## Table of maximum atomic spin moment and maximum gap near the Fermi level: point defects in crystals that contain oxygen

The table gives maximum atomic spin moment and maximum gap near the Fermi level for 8 point defects in crystals that contain oxygen, calculated with PBE in Quantum ESPRESSO. Before these calculations, all structures had been relaxed with PBEsol.

```
crystal  crystal structure                        defect  max. spin moment of an atom (μB)  max. gap near the Fermi level (eV)
Al2O3                 R-3c    Zr-doped, cell of 40 atoms                              0.37                               5.474
LiAlO2            P4_12_12  Li vacancy, cell of 31 atoms                              0.14                               4.741
LiBO2               P2_1/c   B vacancy, cell of 31 atoms                              0.64                               4.349
ZrO2              P4_2/nmc                      12.5% Ta                              0.29                               3.921
ZrHfO4                  Pc  Zr vacancy, cell of 23 atoms                              0.80                               3.674
BaSb2O6              P-31m    Hf-doped, cell of 27 atoms                              0.13                               2.960
Ta2O5                 C2/c                          5% N                              0.53                               2.118
BaSnO3    cubic perovskite    Tl-doped, cell of 40 atoms                              0.26                               0.598
```

At the ends of the maximum gap near the Fermi level range stand Tl-doped BaSnO3, with 0.598 eV, and Zr-doped Al2O3, with 5.474 eV. Maximum gap near the Fermi level and maximum atomic spin moment show no clear relation in this table.